# Crystals of space group I-4m2 that contain oxygen: mean nearest-neighbour distance and band gap

For 15 crystals of space group I-4m2 that contain oxygen, the mean nearest-neighbour distance and band gap given below were calculated with r2SCAN using VASP.

<table>
<tr><th>crystal</th><th>mean nearest-neighbour distance (Å)</th><th>band gap (eV)</th></tr>
<tr><td>NbAlSi2O8</td><td>1.678</td><td>3.614</td></tr>
<tr><td>YNbSi2O8</td><td>1.717</td><td>3.087</td></tr>
<tr><td>ScTaSiGeO8</td><td>1.747</td><td>4.276</td></tr>
<tr><td>Th2SiGeO8</td><td>1.811</td><td>5.070</td></tr>
<tr><td>ZrHf2SiO8</td><td>1.839</td><td>4.719</td></tr>
<tr><td>SiPbO4</td><td>1.845</td><td>0.461</td></tr>
<tr><td>NbVBi2O8</td><td>1.883</td><td>2.959</td></tr>
<tr><td>LaTi2TaO8</td><td>1.888</td><td>2.927</td></tr>
<tr><td>TiGeO4</td><td>1.897</td><td>2.842</td></tr>
<tr><td>TaAlO4</td><td>1.929</td><td>2.730</td></tr>
<tr><td>HfTiO4</td><td>1.983</td><td>2.671</td></tr>
<tr><td>NbWO4</td><td>1.993</td><td>0.000</td></tr>
<tr><td>ScTaO4</td><td>1.994</td><td>3.207</td></tr>
<tr><td>InSnO4</td><td>2.062</td><td>0.000</td></tr>
<tr><td>SnSbO4</td><td>2.089</td><td>0.000</td></tr>
</table>

Among these crystals the mean nearest-neighbour distance is largest for SnSbO4 (2.089 Å) and smallest for NbAlSi2O8 (1.678 Å). Crystals with a larger mean nearest-neighbour distance generally have a smaller band gap.

The tendency does not hold for ScTaO4 and SiPbO4: the mean nearest-neighbour distance of ScTaO4 is larger (1.994 Å against 1.845 Å), while its band gap is larger (3.207 eV against 0.461 eV). The mean nearest-neighbour distance of NbWO4 (1.993 Å) is close to that of ScTaO4 (1.994 Å), while the band gap is 0.000 eV and 3.207 eV respectively.